# Crystals of space group Cm: calculated volume per atom, formation energy and density

Calculations with PBE in GPAW 26.7.0 provided the volume per atom, formation energy and density of 6 crystals of space group Cm, which are listed in the table below. The mean atomic mass in the table is not a calculated result but follows directly from the chemical formula.

| crystal | volume per atom (Å³) | mean atomic mass (u) | formation energy (eV/atom) | density (g/cm³) |
|---|---|---|---|---|
| Si7GeC2 | 16.200 | 29.32 | 0.187 | 3.0 |
| MgZnTe2 | 31.797 | 86.22 | -0.657 | 4.5 |
| Ge4Sn3C3 | 19.015 | 68.27 | 0.613 | 6.0 |
| Ge7SnPb4 | 30.811 | 121.33 | 0.225 | 6.5 |
| Ge2BiSb3Te8 | 30.989 | 124.31 | 0.000 | 6.7 |
| Bi3Sb | 35.559 | 187.17 | 0.006 | 8.7 |

Among these crystals, Ge4Sn3C3 has the highest formation energy, at 0.613 eV/atom, and MgZnTe2 the lowest, at -0.657 eV/atom. The table shows a tendency for the volume per atom to be smaller in crystals whose formation energy is higher. Ge4Sn3C3 and Si7GeC2 run against this tendency. Ge4Sn3C3 has the higher formation energy of the two (0.613 eV/atom and 0.187 eV/atom), while its volume per atom is larger (19.015 Å³ and 16.200 Å³).

Densities calculated with PBE usually come out slightly low, because the volumes are slightly larger than measured.